Each row is one of 9 point defects in crystals that contain nitrogen, and the columns give the maximum atomic spin moment and maximum gap near the Fermi level. The numbers are calculated, using HSEsol as implemented in the unnamed plane-wave code. The geometry of each crystal comes from an earlier relaxation with PBEsol.

<table>
<tr><th>crystal</th><th>crystal structure</th><th>defect</th><th>max. spin moment of an atom (μB)</th><th>max. gap near the Fermi level (eV)</th></tr>
<tr><td>LaIn2N3</td><td>P-3m1</td><td>La vacancy, cell of 23 atoms</td><td>0.4</td><td>0.4</td></tr>
<tr><td>ScInN2</td><td>P3m1</td><td>In vacancy, −2% biaxial strain in the (0001) plane, cell of 35 atoms</td><td>0.6</td><td>0.7</td></tr>
<tr><td>SiGe5N8</td><td>Cc</td><td>Ge vacancy (site 3 of 5), cell of 27 atoms</td><td>0.7</td><td>1.7</td></tr>
<tr><td>ScAl3Ga2N6</td><td>Cm</td><td>Ga vacancy (site 1 of 2), cell of 35 atoms</td><td>0.5</td><td>2.3</td></tr>
<tr><td>Mg4Si2GeSnN8</td><td>P1</td><td>Mg vacancy (site 2 of 4), cell of 31 atoms</td><td>0.5</td><td>2.4</td></tr>
<tr><td>GaAlN2</td><td>Cm</td><td>Cd-doped, cell of 36 atoms</td><td>0.2</td><td>3.0</td></tr>
<tr><td>NaScNCl</td><td>R3m</td><td>Sc-on-Na antisite, cell of 52 atoms</td><td>0.3</td><td>3.6</td></tr>
<tr><td>LaN3O6</td><td>R3m</td><td>Hf-doped, cell of 50 atoms</td><td>0.0</td><td>3.6</td></tr>
<tr><td>AlN</td><td>wurtzite</td><td>Ge-doped, +2.4% biaxial strain in the (0001) plane, cell of 72 atoms</td><td>0.1</td><td>3.7</td></tr>
</table>

Of all the crystals here, Ge-doped AlN has the largest maximum gap near the Fermi level, at 3.7 eV, and the La vacancy in LaIn2N3 has the smallest, at 0.4 eV. If you sort by maximum atomic spin moment, the maximum gap near the Fermi level tends to drop as you go along. It is a tendency, not a strict rule. One pair that breaks the pattern is the Ge vacancy in SiGe5N8 and the La vacancy in LaIn2N3. The maximum atomic spin moment of the Ge vacancy in SiGe5N8 is 0.7 μB and that of the La vacancy in LaIn2N3 is 0.4 μB, yet the maximum gap near the Fermi level of the Ge vacancy in SiGe5N8, 1.7 eV, is larger than the 0.4 eV of the La vacancy in LaIn2N3.